Table of minimum direct gap and maximum atomic spin moment for crystals that contain manganese

This page collects the minimum direct gap and maximum atomic spin moment of 6 crystals that contain manganese, as calculated with PBEsol in CP2K. The crystal structures were relaxed beforehand with PBE. The mean atomic mass is not a calculated result. It follows directly from the chemical formula.

| crystal | minimum direct gap (eV) | max. spin moment of an atom (μB) | mean atomic mass (u) |
|---|---|---|---|
| Mn6TeSe5 (R32) | 0.67 | 4.436 | 71.0 |
| MgMn2Se3 (Cmcm) | 0.72 | 4.522 | 61.8 |
| TiMn2SnO6 (R3) | 0.96 | 4.903 | 37.2 |
| ZrTiMn2O6 (R3) | 1.68 | 4.913 | 34.5 |
| MnF2 (rutile) | 2.25 | 4.871 | 31.0 |
| RbKMn2F6 (Fm-3m) | 2.78 | 4.848 | 34.8 |

Of all the entries, RbKMn2F6 comes out with the largest minimum direct gap (2.78 eV) and Mn6TeSe5 with the smallest minimum direct gap (0.67 eV). On the whole, crystals with a larger minimum direct gap have a lower mean atomic mass, though the trend is not strict. Comparing RbKMn2F6 and ZrTiMn2O6 shows an exception. The minimum direct gap is larger for RbKMn2F6 (2.78 eV) than for ZrTiMn2O6 (1.68 eV). The mean atomic mass, however, is higher for RbKMn2F6 (34.8 u) than for ZrTiMn2O6 (34.5 u).